Computed minimum direct gaps for crystals of space group P2_1/c

The following table holds minimum direct gaps of 8 crystals of space group P2_1/c, as computed with PBEsol in SIESTA. We take structures that were relaxed beforehand with PBE, not with the method of these calculations. We take the mean atomic mass from the formula, not from the calculations.

```
crystal,mean atomic mass (u),minimum direct gap (eV)
ZrO2,41.1,3.51
LaTaO4,64.0,3.49
SiGeO4,27.5,2.45
TiO2,26.6,2.36
TaNO,70.3,2.08
K2SnBr6,75.1,1.71
HfS2,80.9,1.05
HfSe2,112.1,0.88
```

The mean atomic mass and the minimum direct gap tend to move in opposite directions: a higher mean atomic mass usually comes with a smaller minimum direct gap. ZrO2 and TiO2 do not fit the tendency. With the higher mean atomic mass (41.1 u against 26.6 u), ZrO2 still has the larger minimum direct gap (3.51 eV against 2.36 eV).